Crystals of three elements: calculated effective electron mass, effective hole mass and minimum direct gap

We used Quantum ESPRESSO with TPSS to calculate the effective electron mass, effective hole mass and minimum direct gap of 9 crystals of three elements, and the table summarizes what came out. Each structure was first relaxed with r2SCAN, and these calculations started from the result.

| crystal | electron mass (mₑ) | hole mass (mₑ) | minimum direct gap (eV) |
|---|---|---|---|
| BaMoS4 (I4_1/a) | 1.21 | 1.27 | 1.28 |
| ZnSiN2 (Pna2_1) | 0.34 | 1.16 | 3.76 |
| NaAgBr2 (P3m1) | 0.29 | 1.09 | 1.91 |
| RbNaH2 (P4/mmm) | 0.51 | 0.95 | 2.43 |
| Na2AgI3 (P-3m1) | 0.25 | 0.94 | 2.69 |
| CaAl2C2 (P-3m1) | 0.38 | 0.48 | 1.88 |
| Al3P2N (P3m1) | 0.19 | 0.38 | 0.36 |
| ZrSiC2 (P6_3mc) | 0.23 | 0.24 | 0.74 |
| ZnHgS2 (P6_3mc) | 0.08 | 0.23 | 0.56 |

- There is a general tendency for the effective hole mass to be larger where the effective electron mass is larger.
- RbNaH2 and ZnSiN2 run against this tendency. Although the effective electron mass of RbNaH2 is larger, 0.51 mₑ as against 0.34 mₑ, its effective hole mass (0.95 mₑ) is smaller than that of ZnSiN2 (1.16 mₑ).
- The comparison of CaAl2C2 and NaAgBr2 does not fit the tendency either, since CaAl2C2 has the larger effective electron mass, 0.38 mₑ against 0.29 mₑ, while its effective hole mass is smaller, 0.48 mₑ against 1.09 mₑ for NaAgBr2.
- The effective electron mass is largest for BaMoS4 (1.21 mₑ) and smallest for ZnHgS2 (0.08 mₑ).